### Table of effective electron mass, effective hole mass and band gap for sheets that contain tungsten

This update covers 6 sheets that contain tungsten, with the effective electron mass, effective hole mass and band gap of each calculated with PBE in CP2K 2026.2. The crystal structures were relaxed beforehand with r2SCAN+D3(BJ).

| crystal | form | electron mass (mₑ) | hole mass (mₑ) | band gap (eV) |
|---|---|---|---|---|
| WMoS4 | single layer | 0.4 | 2.466 | 1.71 |
| W2TeSe3 | 2 layers | 0.6 | 0.424 | 1.22 |
| WMoSe2S2 | single layer | 0.4 | 0.484 | 1.62 |
| W2MoS6 | single layer | 0.3 | 3.499 | 1.66 |
| W3SeS5 | 2 layers | 0.3 | 1.033 | 1.23 |
| WMo2Se3S3 | single layer | 0.5 | 0.542 | 1.61 |

Where the band gap is larger, the effective hole mass is usually larger too. The trend does not hold for WMoSe2S2 compared with W3SeS5. With 1.62 eV against 1.23 eV, WMoSe2S2 has the larger band gap, but its effective hole mass of 0.484 mₑ is smaller than that of W3SeS5, which is 1.033 mₑ. The band gap is largest for WMoS4 and smallest for W2TeSe3, with values of 1.71 eV and 1.22 eV.